### Computed values of ionisation energy, electron affinity and band gap in sheets that contain oxygen

The workflow computed ionisation energy, electron affinity and band gap for 7 sheets that contain oxygen. It used r2SCAN as the method and VASP 6.6.1 as the program. The results are collected in the following table. The calculations start from structures that had already been relaxed with r2SCAN+D3(BJ).

| crystal | form | ionisation energy (eV) | electron affinity (eV) | band gap (eV) |
|---|---|---|---|---|
| PbO | 3 layers | 4.90 | 2.27 | 2.6 |
| PtO2 | single layer | 7.33 | 5.30 | 2.0 |
| SnO2 | single layer | 8.77 | 5.38 | 3.4 |
| ZnCdH4O4 | 2 layers | 4.26 | 1.52 | 2.7 |
| SnO | 3 layers | 4.39 | 3.75 | 0.6 |
| AlClO | 3 layers | 8.22 | 1.37 | 6.8 |
| BiBrO | single layer | 7.57 | 4.70 | 2.9 |

For AlClO, the band gap is 6.8 eV. No other crystal in the table reaches this value. At the other end, SnO has the smallest band gap, 0.6 eV. The band gap and the ionisation energy mostly rise together. Where the band gap is larger, the ionisation energy is usually higher too. Compare ZnCdH4O4 with PtO2. The band gap is 2.7 eV for ZnCdH4O4 and 2.0 eV for PtO2, so it is larger for ZnCdH4O4. The ionisation energy is 4.26 eV for ZnCdH4O4 and 7.33 eV for PtO2, which is lower for ZnCdH4O4.